# Crystals of space group I4/mmm: mean nearest-neighbour distance and longitudinal speed of sound

The 7 crystals of space group I4/mmm in the following table were each treated with PET-OMAD-S in UPET, and the table shows the calculated mean nearest-neighbour distance and longitudinal speed of sound.

```
crystal  mean nearest-neighbour distance (Å)  longitudinal speed of sound (km/s)
La3TeS2                                 2.92                               3.608
Hf3Pt4                                  2.73                               3.739
Pd8Mo                                   2.68                               5.015
YPd2Si2                                 2.53                               5.340
Al3Ru2                                  2.53                               6.628
Ti2VCN2                                 2.06                               9.517
Al2GaN3                                 2.03                               9.688
```

La3TeS2 has the largest mean nearest-neighbour distance in the table, at 2.92 Å, whereas the smallest mean nearest-neighbour distance belongs to Al2GaN3, at 2.03 Å. There is a general tendency for the longitudinal speed of sound to fall as the mean nearest-neighbour distance rises: a larger mean nearest-neighbour distance mostly goes with a lower longitudinal speed of sound.